Calculated distance to the site's neighbours, substitution energy and change in volume per atom for tungsten-doped crystals

For 9 tungsten-doped crystals, the distance to the site's neighbours, substitution energy and change in volume per atom were calculated with PET-OMat-S in UPET. The results are given below.

| crystal | crystal structure | defect | mean distance to neighbours (Å) | substitution energy (eV) | change in volume (%) |
|---|---|---|---|---|---|
| Cu2ZnSnSe4 | I-42m | W-doped, cell of 32 atoms | 2.43 | 2.01 | −1.10 |
| HfTi3Si4 | Pm | W-doped, cell of 32 atoms | 2.64 | 1.60 | −1.55 |
| AlRu2Mo | Heusler | W-doped, cell of 32 atoms | 2.63 | −0.07 | 0.11 |
| MoB2 | R-3m | W-doped, cell of 24 atoms | 2.35 | 0.31 | 0.06 |
| Zr2TaC2N | I4/mmm | W-doped, cell of 30 atoms | 2.25 | 2.19 | −1.40 |
| Hf3N2 | R-3m | W-doped, cell of 35 atoms | 2.28 | 1.66 | −1.24 |
| NbCrN | P4/nmm | W-doped, cell of 24 atoms | 2.16 | 1.44 | −0.74 |
| NbSiC2 | P3m1 | W-doped, cell of 32 atoms | 2.03 | 0.70 | −0.77 |
| RuMo | WC type | W-doped, cell of 36 atoms | 2.76 | 0.07 | 0.14 |

Ranked by substitution energy, the crystals largely fall in the reverse order in change in volume per atom, but the match is not exact. The tendency does not hold for W-doped Cu2ZnSnSe4 and W-doped HfTi3Si4. Although W-doped Cu2ZnSnSe4 has a higher substitution energy (2.01 eV against 1.60 eV), its change in volume per atom is larger (−1.10 % against −1.55 %).

The energies refer to neutral defects and to exchange of atoms with the pure elements.